**Calculated values of substitution energy, gap between filled and empty levels and maximum atomic spin moment for point defects in crystals that contain indium**

All values in the table below are results of calculations with r2SCAN in VASP. They give the substitution energy, gap between filled and empty levels and maximum atomic spin moment of 6 point defects in crystals that contain indium.

| crystal | crystal structure | defect | substitution energy (eV) | gap between filled and empty levels (eV) | max. spin moment of an atom (μB) |
|---|---|---|---|---|---|
| Sc2GaInO6 | R3 | Pb-doped, cell of 40 atoms | 3.583 | 0.4 | 0.2 |
| YScInN3 | I4mm | Si-doped, cell of 30 atoms | 4.433 | 0.3 | 0.2 |
| YSc2In2N5 | Imm2 | C-doped, cell of 30 atoms | 3.753 | 0.2 | 0.3 |
| InGaZnO4 | R3m | Ca-doped, cell of 28 atoms | -0.779 | 0.0 | 0.1 |
| Al2GaInN4 | P-42m | Ti-doped, cell of 32 atoms | -0.911 | 0.0 | 0.8 |
| AlGa2InAs4 | R3m | Ru-doped, cell of 48 atoms | 2.239 | 0.0 | 0.6 |

The substitution energy and the gap between filled and empty levels tend to rise together across the table. Of Si-doped YScInN3 and Pb-doped Sc2GaInO6, it is Si-doped YScInN3 that has the higher substitution energy (4.433 eV, against 3.583 eV for Pb-doped Sc2GaInO6). Its gap between filled and empty levels, however, is smaller: 0.3 eV against 0.4 eV. Averaged over the 3 crystals that contain scandium, the gap between filled and empty levels is 0.3 eV, compared with 0.0 eV for the others.

The energies listed are those of neutral defects, referred to the pure elements for the atoms added or removed.